Selected crystals of space group P-42m that contain oxygen and their calculated lattice parameter a, band gap and density

The following table presents the lattice parameter a, band gap and density of 16 crystals of space group P-42m that contain oxygen, as calculated with PBEsol using VASP 6.6.1.

```
crystal	a (Å)	band gap (eV)	density (g/cm³)
Au8SO3	4.77	0.42	12.355
ZrHf3O8	5.04	4.36	9.610
ZrHf2MoO8	5.03	0.87	8.734
ZrHf2NbO8	5.04	0.00	8.597
Hf2TiMoO8	5.03	0.00	8.421
Hf2TiNbO8	5.03	0.00	8.281
Hf2TiGeO8	5.03	2.85	8.272
ZrHf2TiO8	5.02	3.42	8.151
HfSn3O8	5.04	1.73	8.141
HfGe3O8	4.70	1.73	7.312
Zr2HfTiO8	5.05	3.39	6.953
Ag8SO3	4.72	0.25	6.894
Li2AuAsO4	4.80	0.22	5.940
Cu8SO3	4.33	0.68	5.809
MgZn2SnO4	4.79	0.65	5.211
ZrTi3O8	4.85	2.43	5.009
```

Descending one group of the periodic table in a single element gives the series Cu8SO3 0.68 eV, Ag8SO3 0.25 eV, Au8SO3 0.42 eV, along which the band gap shows no uniform trend. The values given here reveal no systematic dependence of the band gap on the lattice parameter a. Among the crystals in the table, 6 contain zirconium. Their mean band gap is 2.41 eV, compared with 0.85 eV for the remainder.

Band gaps calculated with PBEsol are generally smaller than measured values.